# Data set: density of states near the Fermi level and volume per atom of crystals of space group Im-3m

For 11 crystals of space group Im-3m, we report the density of states near the Fermi level and volume per atom as obtained from calculations with r2SCAN, run in the unnamed code. The mean atomic mass in the table is not a result of the calculations but follows directly from the chemical formula.

\begin{tabular}{lrrr}
\hline
crystal & DOS within 0.2 eV of the Fermi level (states/eV per atom) & mean atomic mass (u) & volume per atom (Å³) \\
\hline
Mn3AlCo4 & 0.5 & 53 & 11.396 \\
NbAu7 & 1.3 & 184 & 17.657 \\
Mn3AlNi4 & 0.5 & 53 & 12.296 \\
TiAl3Co4 & 0.3 & 46 & 11.754 \\
Al3FeCo4 & 0.4 & 47 & 11.283 \\
TaAu7 & 1.3 & 195 & 17.587 \\
InNi4Ge3 & 0.5 & 71 & 13.283 \\
TiNi4Ge3 & 0.7 & 63 & 12.507 \\
FeAu7 & 0.7 & 179 & 17.104 \\
V7Cu & 1.3 & 53 & 12.972 \\
Ta3Mo5 & 0.5 & 128 & 16.382 \\
\hline
\end{tabular}

A larger volume per atom mostly goes together with a higher mean atomic mass in this set, with some exceptions. One departure from this trend is NbAu7: its volume per atom of 17.657 Å³ is larger than that of TaAu7 (17.587 Å³), yet its mean atomic mass, 184 u, is lower than the 195 u of TaAu7.